Below are 12 hydrogen interstitials in crystals that contain carbon. For each, the table gives maximum shift of a host atom and defect formation energy as calculated with PBEsol in GPAW.

| crystal | crystal structure | defect | max. shift of a host atom (Å) | defect formation energy (eV) |
|---|---|---|---|---|
| HfTaC2 | R-3m | H interstitial, cell of 29 atoms | 0.111 | 1.51 |
| TiTa2C3 | Immm | H interstitial, cell of 31 atoms | 0.139 | 1.69 |
| TiSi3C4 | R3m | H interstitial, cell of 33 atoms | 0.162 | 0.57 |
| SiSn3C4 | P-43m | H interstitial, cell of 33 atoms | 0.164 | 2.07 |
| Si4GeSn2C5 | P3m1 | H interstitial, cell of 37 atoms | 0.191 | 0.30 |
| TiSi4C5 | P3m1 | H interstitial, cell of 41 atoms | 0.212 | 0.97 |
| TaSiC2 | R3m | H interstitial, cell of 29 atoms | 0.262 | 0.09 |
| Si6Ge3C | Cm | H interstitial, cell of 31 atoms | 0.599 | −0.28 |
| Ga2CS | R3m | H interstitial, cell of 29 atoms | 0.604 | 0.67 |
| Si2GeC | P3m1 | H interstitial, cell of 33 atoms | 0.672 | 0.29 |
| Al2TeC | R3m | H interstitial, cell of 29 atoms | 0.833 | −0.17 |
| Si4Ge3C | Amm2 | H interstitial, cell of 33 atoms | 1.488 | −1.32 |

The defect formation energy of the H interstitial in SiSn3C4 is 2.07 eV, the highest here. The defect formation energy of the H interstitial in Si4Ge3C is −1.32 eV, the lowest here. Defect formation energy and maximum shift of a host atom tend to move in opposite directions. Where the defect formation energy is higher, the maximum shift of a host atom is mostly smaller. Compare the H interstitial in SiSn3C4 with the H interstitial in HfTaC2. The H interstitial in SiSn3C4 has the higher defect formation energy (2.07 eV against 1.51 eV), but its maximum shift of a host atom is larger (0.164 Å against 0.111 Å). The H interstitial in TiSi4C5 and the H interstitial in TiSi3C4 do not follow the trend either. The defect formation energy of the H interstitial in TiSi4C5 (0.97 eV) is higher than that of the H interstitial in TiSi3C4 (0.57 eV), but the maximum shift of a host atom of the H interstitial in TiSi4C5 (0.212 Å) is larger than the maximum shift of a host atom of the H interstitial in TiSi3C4 (0.162 Å). The 4 crystals that contain germanium have a mean defect formation energy of −0.25 eV. The others have a mean defect formation energy of 0.92 eV.